Point defects in crystals that contain oxygen: defect formation energy and maximum gap near the Fermi level

For 11 point defects in crystals that contain oxygen, I calculated the defect formation energy and maximum gap near the Fermi level with PBE in VASP. The results are in the table below.

| crystal | crystal structure | defect | defect formation energy (eV) | max. gap near the Fermi level (eV) |
|---|---|---|---|---|
| La3YO6 | P3m1 | O interstitial, cell of 31 atoms | 0.4 | 3.72 |
| Ag2O | Pn-3m | Ag vacancy, cell of 23 atoms | 0.6 | 0.21 |
| BaTiO3 | Amm2 | F interstitial, cell of 31 atoms | 0.9 | 1.11 |
| SiGe3O8 | C2 | O vacancy (site 1 of 4), cell of 23 atoms | 3.0 | 3.67 |
| MgZn2O3 | P3m1 | O vacancy (next to 4 Zn), +0.75% biaxial strain in the (0001) plane, cell of 23 atoms | 3.8 | 1.69 |
| Hf3GeO8 | P-43m | O vacancy (4-fold site), cell of 23 atoms | 4.1 | 3.12 |
| Si3GeO8 | Cmmm | O vacancy (site 2 of 3), cell of 23 atoms | 4.5 | 3.45 |
| NaLiTaNbO6 | C2 | O vacancy (site 3 of 3), cell of 29 atoms | 5.5 | 2.72 |
| ScTaO4 | Cmmm | O vacancy (next to 1 Sc and 2 Ta), cell of 23 atoms | 6.3 | 2.19 |
| YAlO3 | R32 | O vacancy (next to 2 Al and 2 Y), cell of 39 atoms | 6.4 | 2.66 |
| Li2ZrTeO6 | R3 | Te-on-Li antisite (site 2 of 2), cell of 40 atoms | 7.6 | 1.78 |

In this table, the maximum gap near the Fermi level and the defect formation energy do not appear to be related in any clear way. The defects are neutral, and their energies refer to atoms exchanged with the pure elements.